Crystals of space group I4/mmm: Debye temperature and elastic constant C44

The Debye temperature and elastic constant C44 shown here were calculated for 14 crystals of space group I4/mmm with UPET 0.3.1 at the PET-OMat-S level. Mean atomic masses are taken from the formulas, not from the calculations.

| crystal | elastic Debye temperature (K) | C44 (GPa) | mean atomic mass (u) |
|---|---|---|---|
| Al4Co2RhRu | 567.41 | 121.7 | 54 |
| Al2CoNi5 | 478.12 | 119.5 | 51 |
| Cu3Ir | 293.02 | 89.9 | 96 |
| Nb2VCN2 | 641.46 | 89.5 | 46 |
| InNi3 | 338.39 | 80.4 | 73 |
| MnPd4 | 284.77 | 77.7 | 96 |
| TiMn2Ga5 | 388.20 | 61.7 | 63 |
| LuFe2B2C | 478.40 | 55.5 | 53 |
| TiMo2 | 356.16 | 46.2 | 80 |
| TaAl2Ni | 251.09 | 33.1 | 73 |
| BaCu2S2 | 295.49 | 30.2 | 66 |
| AgPdSn | 213.36 | 27.2 | 111 |
| Nb7Ru | 271.68 | 26.9 | 94 |
| V2W | 268.09 | 26.8 | 95 |

A higher Debye temperature tends to come with a higher elastic constant C44. LuFe2B2C and Cu3Ir go against this. LuFe2B2C has the higher Debye temperature (478.40 K against 293.02 K), yet its elastic constant C44, 55.5 GPa, is lower than that of Cu3Ir, 89.9 GPa. The mean elastic constant C44 is 91.4 GPa among the 3 crystals that contain aluminium and 55.6 GPa among the others. Al4Co2RhRu and V2W mark the two ends of the range in elastic constant C44, with 121.7 GPa and 26.8 GPa. Cu3Ir and BaCu2S2 nearly match in Debye temperature (293.02 K and 295.49 K), whereas their elastic constants C44 stand clearly apart at 89.9 GPa and 30.2 GPa.